### The volume per atom, band gap and minimum optical phonon frequency of crystals that contain strontium

Calculations with PBE in VASP 6.6.1 give the volume per atom, band gap and minimum optical phonon frequency of the 9 crystals that contain strontium listed in the table below.

| crystal | structure | volume per atom (Å³) | band gap (eV) | min. optical phonon at Γ (cm⁻¹) |
|---|---|---|---|---|
| SrCaHf2O6 | Cmmm | 13.6 | 3.7 | -92.45 |
| BaSrZr2O6 | I-42m | 14.7 | 3.5 | -52.25 |
| SrHf2PbO6 | P4mm | 14.3 | 3.1 | -66.08 |
| SrSnO3 | Cmcm | 13.8 | 2.1 | 86.43 |
| SrCeO3 | P3m1 | 15.7 | 1.9 | 107.22 |
| SrZnSi3 | I4mm | 19.6 | 0.0 | 106.23 |
| SrPbO3 | cubic perovskite | 15.8 | 0.0 | -111.19 |
| SrP2 | I4/mmm | 25.4 | 0.0 | 134.89 |
| SrAlCdSi2 | P3m1 | 24.3 | 0.0 | 72.38 |

The band gap tends to run against the volume per atom. Crystals whose volume per atom is larger mostly show a smaller band gap, though not in every case. Exceptions exist, and BaSrZr2O6 and SrSnO3 provide one. Although BaSrZr2O6 has the larger volume per atom of the two, 14.7 Å³ against 13.8 Å³, its band gap of 3.5 eV is larger than that of SrSnO3, 2.1 eV. If we separate the 6 crystals that contain oxygen from the rest, the mean band gap is 2.4 eV in the first group and 0.0 eV in the second. Measured band gaps are usually larger than those obtained with PBE. A minus sign in front of a phonon frequency in this table marks it as imaginary, and an imaginary frequency shows that this form of the structure is not stable.